Calculations with SevenNet-0 in SevenNet provided the minimum optical phonon frequency and volume per atom of 11 crystals of space group Immm, which are presented in the following table. Unlike the other columns, the mean atomic mass is not a result of the calculations but is obtained from the formula of each crystal.

```
crystal    min. optical phonon at Γ (cm⁻¹)  mean atomic mass (u)  volume per atom (Å³)
Sc4InN5                             118.97                 36.47                  11.8
YSc2In2N5                            95.66                 47.85                  12.8
Na3Ag2F5                             51.36                 37.97                  14.4
Y2TaAs3O                             22.97                 85.65                  21.7
HfMo2N3                            -146.09                 68.74                  10.6
Hf2Nb2WN5                          -201.24                 79.67                  11.2
YSc2Ga2N5                          -201.30                 38.83                  11.7
YGa2N3                             -221.13                 45.06                  11.5
YSc2Al2N5                          -231.35                 30.28                  11.2
Hf2GeO6                            -232.67                 58.40                  10.4
YSc2B2N5                           -535.32                 27.05                  10.7
```

The minimum optical phonon frequency ranges from -535.32 cm⁻¹ for YSc2B2N5 to 118.97 cm⁻¹ for Sc4InN5. Crystals with a larger volume per atom tend to have a higher minimum optical phonon frequency as well, although the trend is not without exceptions. An exception is Y2TaAs3O. Its volume per atom (21.7 Å³) is larger than that of Sc4InN5 (11.8 Å³), yet its minimum optical phonon frequency, 22.97 cm⁻¹, is lower than the 118.97 cm⁻¹ of Sc4InN5. In the sequence YSc2B2N5 -535.32 cm⁻¹, YSc2Al2N5 -231.35 cm⁻¹, YSc2Ga2N5 -201.30 cm⁻¹, YSc2In2N5 95.66 cm⁻¹, only one element changes, descending one group of the periodic table, and each step raises the minimum optical phonon frequency. A comparison of Sc4InN5 and YSc2Ga2N5 shows that a nearly equal volume per atom (11.8 Å³, 11.7 Å³) can go with a clearly different minimum optical phonon frequency (118.97 cm⁻¹, -201.30 cm⁻¹). Negative entries in the phonon frequency table represent imaginary frequencies. Their presence shows that the structure is not stable in the form considered. Calculations of this type leave open whether all of these crystals can be made. Several of them exist only on paper.